Screening of films with (0001) faces: ionisation energy and minimum direct gap

Calculations with SCAN in VASP 6.6.1 provided the ionisation energy and minimum direct gap of 6 films with (0001) faces, which are presented in the following table. Structural relaxation was carried out beforehand with a different method, r2SCAN.

```
crystal,crystal structure,film,ionisation energy (eV),minimum direct gap (eV)
GeO2(0001),P3_221,11.4 Å,8.72,4.33
Ga2O3(0001),R-3c,9.0 Å,7.07,3.45
ScInO3(0001),R-3,19.1 Å,6.43,3.43
B6P(0001),R-3m,7.9 Å,5.71,1.56
Zr2HfS6(0001),P-3m1,8.7 Å,5.70,0.96
Na3Sb(0001),P6_3/mmc,14.3 Å,2.90,0.96
```

Averaged over the 3 crystals that contain oxygen, the minimum direct gap is 3.74 eV. The remaining crystals average 1.16 eV. For most pairs of crystals in the table, the one with the higher ionisation energy also has the larger minimum direct gap.